Bulk modulus, Young's modulus and formation energy for a set of crystals of three elements

The table below lists the bulk modulus, Young's modulus and formation energy of 11 crystals of three elements, calculated with PET-OMat-S in UPET 0.3.1.

```
crystal    structure  bulk modulus (GPa)  Young's modulus (GPa)  formation energy (eV/atom)
Ni3Pd3C2          C2                 174                 137.97                      0.1280
ZrNbCu2         Pmma                 132                  72.71                      0.0204
ScNbFe4        P-6m2                 117                 157.69                     -0.1869
Co4NiSi10       Immm                 164                 167.92                     -0.4438
VCo4Si        Pmc2_1                 217                 240.69                     -0.3060
Al4As3P         Pmm2                  71                 103.22                     -0.5141
HfCrN2          Imm2                 233                 327.52                     -1.0039
ZnNiPt2         C2/m                 190                 182.47                     -0.2795
Ga7Sb4P3        Imm2                  54                  83.27                     -0.1988
Hg4SeS3         Pmm2                  47                  44.61                     -0.1382
TaNb3P4           C2                 189                 276.76                     -0.9682
```

In general, the formation energy tends to be lower where the Young's modulus is higher, though not in every case. For ZnNiPt2 (Young's modulus 182.47 GPa, formation energy -0.2795 eV/atom) and Al4As3P (Young's modulus 103.22 GPa, formation energy -0.5141 eV/atom), the tendency fails: the higher Young's modulus belongs to ZnNiPt2, yet its formation energy is higher. Likewise, Ni3Pd3C2 has a higher Young's modulus than Ga7Sb4P3 (137.97 GPa and 83.27 GPa), and yet the formation energy of Ni3Pd3C2, 0.1280 eV/atom, is higher than that of Ga7Sb4P3, -0.1988 eV/atom. The formation energy is highest for Ni3Pd3C2 and lowest for HfCrN2, with values of 0.1280 eV/atom and -1.0039 eV/atom.